## Computed minimum direct gap and mean nearest-neighbour distance for crystals that contain gallium

Calculations with LDA in VASP 6.6.1 supply the minimum direct gap and mean nearest-neighbour distance of 9 crystals that contain gallium, which the following table sets side by side. The mean atomic mass is simple arithmetic on the formula, not an output of the calculations.

| crystal | structure | minimum direct gap (eV) | mean atomic mass (u) | mean nearest-neighbour distance (Å) |
|---|---|---|---|---|
| YScGaN3 | Cmmm | 0.41 | 40.9 | 2.15 |
| Ga3SbP2 | Imm2 | 0.72 | 65.5 | 2.38 |
| Al2GaInS6 | R3 | 1.85 | 43.1 | 2.38 |
| Al3Ga2P5 | R3m | 1.93 | 37.5 | 2.35 |
| GaInO3 | R32 | 2.01 | 46.5 | 2.01 |
| GaAgO2 | P6_3/mmc | 2.05 | 52.4 | 2.00 |
| Lu2GaInO6 | P-6m2 | 2.33 | 63.0 | 2.03 |
| ZnGa2O4 | spinel | 2.94 | 38.4 | 1.96 |
| GaAlN2 | Pm | 3.10 | 31.2 | 1.89 |

No crystal here has a minimum direct gap above that of GaAlN2, 3.10 eV, and none falls below that of YScGaN3, 0.41 eV. Sort the crystals by minimum direct gap, and their mean nearest-neighbour distances mostly run the other way. Compare Al2GaInS6 with YScGaN3. The minimum direct gap is larger for Al2GaInS6, 1.85 eV against 0.41 eV, and still the mean nearest-neighbour distance of Al2GaInS6 is larger: 2.38 Å against 2.15 Å.